Calculated density of states near the Fermi level and volume per atom for crystals that contain silicon

For this report, 12 crystals that contain silicon were studied. Their density of states near the Fermi level and volume per atom, as calculated with WC in SIESTA, are shown in the table.

```
crystal    structure  DOS within 0.2 eV of the Fermi level (states/eV per atom)  volume per atom (Å³)
Ti5NiSi2B       Amm2                                                      0.948                 13.56
ZrNi2Si2      I4/mmm                                                      0.596                 13.55
HfTi3Si4        Pmmm                                                      0.539                 15.04
WMoSi2C4        P3m1                                                      0.401                 11.56
PdSi2         I4/mcm                                                      0.365                 14.93
TiSi2           Fddd                                                      0.365                 13.92
NiRuSi4         R-3m                                                      0.351                 14.13
TiTaMoSi6         P2                                                      0.327                 13.88
ZnAg6Si         Pmm2                                                      0.242                 16.26
Si2GeC          P3m1                                                      0.242                 15.29
Pt4Si3Ge          Pm                                                      0.240                 15.47
Si3C            Pmma                                                      0.127                 15.34
```

When the crystals are compared, those with a larger volume per atom usually show a lower density of states near the Fermi level, though there may be exceptions. An exception is HfTi3Si4: its volume per atom is larger than that of TiTaMoSi6 (15.04 Å³ against 13.88 Å³), yet its density of states near the Fermi level is higher (0.539 states/eV per atom against 0.327 states/eV per atom). The same kind of deviation appears for Ti5NiSi2B and WMoSi2C4. The volume per atom of Ti5NiSi2B is larger (13.56 Å³ against 11.56 Å³), while its density of states near the Fermi level, 0.948 states/eV per atom, is higher than the value of 0.401 states/eV per atom for WMoSi2C4. The largest volume per atom is found for ZnAg6Si and the smallest for WMoSi2C4, with values of 16.26 Å³ and 11.56 Å³. Whether all of these crystals can be made is not something these calculations can show. Some of them exist only on paper.